## Effective electron mass and minimum direct gap, crystals that contain silicon

Effective electron mass and minimum direct gap of 8 crystals that contain silicon, from LDA calculations in FLEUR. Geometries come from a relaxation with PBE. Mean atomic mass follows from the formula, not from the calculations.

| crystal | structure | electron mass (mₑ) | mean atomic mass (u) | minimum direct gap (eV) |
|---|---|---|---|---|
| SiC7 | P-43m | 0.426 | 14 | 2.829 |
| Si5SnC6 | P31m | 0.395 | 28 | 2.367 |
| SiO2 | rutile | 0.435 | 20 | 5.078 |
| Hf5SiN8 | R-3m | 0.330 | 74 | 1.132 |
| GeSiC2 | P-4m2 | 0.308 | 31 | 1.818 |
| TiSiO4 | P-42_1m | 1.954 | 23 | 1.478 |
| SiSnC2 | P6_3mc | 0.318 | 43 | 2.117 |
| SiC | P6_3mc | 0.360 | 20 | 3.284 |

Where mean atomic mass is higher, effective electron mass is mostly smaller. For Hf5SiN8 the mean atomic mass is higher than for GeSiC2 (74 u, 31 u), but the effective electron mass is larger (0.330 mₑ, 0.308 mₑ). Averaged over the 5 crystals that contain carbon, effective electron mass is 0.361 mₑ. The remaining crystals average 0.906 mₑ.